Crystals with the rock-salt structure: elastic constant C11 and volume per atom

The table lists the elastic constant C11 and volume per atom of 17 crystals with the rock-salt structure. All values were calculated with PET-OMat-S in UPET.

| crystal | C11 (GPa) | volume per atom (Å³) |
|---|---|---|
| TaC | 666.8 | 11.22 |
| CrC | 587.9 | 8.42 |
| ZrN | 485.1 | 12.13 |
| AlN | 378.7 | 8.42 |
| HoN | 334.1 | 14.49 |
| NiO | 326.6 | 9.43 |
| MgO | 271.9 | 9.64 |
| NiS | 234.5 | 13.20 |
| LaO | 232.5 | 17.19 |
| YS | 216.4 | 21.10 |
| BiSe | 162.0 | 29.00 |
| GeS | 160.1 | 20.10 |
| AlS | 146.6 | 17.67 |
| CrTe | 126.6 | 23.50 |
| YBi | 119.5 | 31.86 |
| CdSe | 107.5 | 23.74 |
| TlCl | 38.3 | 34.70 |

The elastic constant C11 is highest for TaC, at 666.8 GPa, and lowest for TlCl, at 38.3 GPa. As a rule here, the volume per atom is smaller in crystals whose elastic constant C11 is higher.

Compare TaC with AlN. With 666.8 GPa against 378.7 GPa, TaC has the higher elastic constant C11. Its volume per atom, however, is larger, at 11.22 Å³ against 8.42 Å³. Of the crystals listed, 3 contain nitrogen. Their mean elastic constant C11 is 399.3 GPa, while the remaining crystals average 242.7 GPa.